### Calculated ionisation energy and band gap for single layers

This table holds calculated ionisation energy and band gap for 6 single layers. The method was PBE, and the program VASP 6.6.1.

| crystal | ionisation energy (eV) | band gap (eV) |
|---|---|---|
| ZnCd2Cl6 | 7.94 | 3.991 |
| PbBr2 | 7.02 | 2.748 |
| CuI | 4.80 | 2.076 |
| Ga7InSe5S3 | 5.93 | 1.764 |
| Ga2In4Se3S3 | 6.04 | 1.512 |
| As | 4.63 | 0.809 |

The data show that a higher ionisation energy is usually found alongside a larger band gap. One departure from this concerns CuI and Ga2In4Se3S3. Although the band gap of CuI is larger, at 2.076 eV against 1.512 eV, its ionisation energy is lower, at 4.80 eV against 6.04 eV. Among these crystals the band gap is largest for ZnCd2Cl6 (3.991 eV) and smallest for As (0.809 eV).